Computed product of resistivity and mean free path, elastic constant C13 and elastic constant C33: crystals with the hcp structure

The table lists product of resistivity and mean free path, elastic constant C13 and elastic constant C33 for 6 crystals with the hcp structure, calculated with PBEsol in GPAW.

```
crystal  resistivity × mean free path (×10⁻¹⁶ Ω m²)  C13 (GPa)  C33 (GPa)
Os                                            5.484      237.6     887.31
Ti                                           11.373       83.8     201.85
Ag                                            8.189       81.3     195.47
Cd                                           11.767       39.4      48.53
Tl                                           10.557       30.7      66.01
Na                                           13.918        3.3      15.97
```

The product of resistivity and mean free path and the elastic constant C33 tend to move in opposite directions: a larger product of resistivity and mean free path mostly comes with a lower elastic constant C33. An exception: Ti has a larger product of resistivity and mean free path than Ag (11.373 ×10⁻¹⁶ Ω m² against 8.189 ×10⁻¹⁶ Ω m²), while its elastic constant C33 is higher (201.85 GPa against 195.47 GPa). The product of resistivity and mean free path is largest for Na, at 13.918 ×10⁻¹⁶ Ω m², and smallest for Os, at 5.484 ×10⁻¹⁶ Ω m².